Calculated density of states near the Fermi level and change in volume per atom for point defects in crystals that contain titanium

The table lists density of states near the Fermi level and change in volume per atom for 16 point defects in crystals that contain titanium, all calculated with PBEsol in VASP 6.6.1.

```
crystal      crystal structure                                             defect  DOS within 0.4 eV of the Fermi level (states/eV per atom)  change in volume (%)
Zr2TiN3                   Immm                                            16.7% O                                                      0.399                 0.482
TiAl                    P4/mmm                         In-doped, cell of 32 atoms                                                      0.863                 1.023
Ti3Nb3Al2C4              P-3m1                                           11.1% Hf                                                      0.321                 1.151
Ti8CN3                   P-4m2                          O-doped, cell of 24 atoms                                                      0.507                −0.153
ZrTiSi4                   F222                                           4.17% As                                                      0.329                 0.295
Hf5TiC2N4                 C2/m                                             10% Zr                                                      0.278                 0.354
Ti4AlSi3                I4/mmm                         Ga-doped, cell of 32 atoms                                                      0.636                 0.473
Ti3PdSi4                    Pm                                             25% Bi                                                      0.558                13.572
Ti3Nb2N5                I4/mmm                                              10% P                                                      0.444                 5.595
TiNbSi2                   Immm  6.25% As, +0.5% biaxial strain in the (001) plane                                                      0.518                 0.056
Ti2GaC                P6_3/mmc                                              25% B                                                      0.465                 1.765
Ti3TaSi4                  Pmmm                         Nb-doped, cell of 32 atoms                                                      0.589                −0.054
TiPd2                   I4/mmm                         Ni-doped, cell of 27 atoms                                                      0.666                −0.970
TiNiSi2                 P4/mmm                                           12.5% Zr                                                      0.499                 1.977
Ti5C2N3                   R-3m                                              25% B                                                      0.347                 1.166
TiMoN2                     P-6                                           16.7% Nb                                                      0.182                 0.671
```

No clear relation between change in volume per atom and density of states near the Fermi level shows up in this table. Range of density of states near the Fermi level: from 0.182 states/eV per atom for TiMoN2 with 16.7% Nb up to 0.863 states/eV per atom for In-doped TiAl.